We calculated the basal-plane Drude plasma energy, shear modulus and electron mean free path at 300 K of 9 crystals of space group R-3m with PBEsol in the unnamed plane-wave code. The table gives the values.

<table>
<tr><th>crystal</th><th>basal-plane Drude plasma energy (eV)</th><th>shear modulus (GPa)</th><th>electron mean free path at 300 K (nm)</th></tr>
<tr><td>Sc2AsSe</td><td>4.9</td><td>57.0</td><td>8.11</td></tr>
<tr><td>HfNbSi2</td><td>4.4</td><td>57.5</td><td>2.87</td></tr>
<tr><td>Ti3Mo2</td><td>3.9</td><td>57.6</td><td>2.13</td></tr>
<tr><td>V2AlC</td><td>3.8</td><td>74.6</td><td>3.99</td></tr>
<tr><td>Hf2Al3Rh</td><td>3.4</td><td>90.7</td><td>4.42</td></tr>
<tr><td>Nb2Mo3</td><td>7.5</td><td>96.0</td><td>15.58</td></tr>
<tr><td>Nb2W3</td><td>7.0</td><td>103.7</td><td>19.68</td></tr>
<tr><td>Ta2Mo3</td><td>6.8</td><td>104.2</td><td>18.17</td></tr>
<tr><td>YHfN2</td><td>6.2</td><td>164.6</td><td>11.16</td></tr>
</table>

YHfN2 gave the highest shear modulus of all the crystals listed (164.6 GPa), and Sc2AsSe gave the lowest shear modulus (57.0 GPa). A higher shear modulus tended to go with a longer electron mean free path at 300 K in this set. Comparing Ti3Mo2 with Sc2AsSe went against the tendency: the shear modulus of Ti3Mo2 was higher (57.6 GPa against 57.0 GPa), yet its electron mean free path at 300 K was shorter (2.13 nm against 8.11 nm).